### Comparing work function, surface energy and density of states near the Fermi level across films with (11-20) faces that contain sulfur

In this section we compare 6 films with (11-20) faces that contain sulfur. With r2SCAN in GPAW, we calculate their work function, surface energy and density of states near the Fermi level, which the table lists.

```
crystal         crystal structure    film  work function (eV)  surface energy (J/m²)  DOS within 0.2 eV of the Fermi level (states/eV per atom)
NaCu4S4(11-20)              P-3m1   7.5 Å                 4.9                  0.508                                                        0.3
NiS(11-20)                    R3m  18.8 Å                 5.4                  0.659                                                        0.4
Cd2SeS(11-20)                R-3m   5.9 Å                 5.0                  0.802                                                        0.3
NbS(11-20)                WC type   8.2 Å                 4.0                  1.389                                                        0.8
Nb2CS(11-20)             P6_3/mmc   8.2 Å                 4.0                  2.056                                                        0.5
Zr2CS(11-20)             P6_3/mmc   8.5 Å                 3.1                  2.345                                                        0.5
```

- At 5.4 eV, the work function of NiS(11-20) is the largest work function in the table. The smallest work function belongs to Zr2CS(11-20), with 3.1 eV.
- The surface energy and the work function mostly move in opposite directions: a higher surface energy usually comes with a smaller work function.
- The trend breaks for NiS(11-20) and NaCu4S4(11-20). Although the surface energy of NiS(11-20) is higher (0.659 J/m², compared with 0.508 J/m² for NaCu4S4(11-20)), the work function of NiS(11-20) is larger (5.4 eV, compared with 4.9 eV).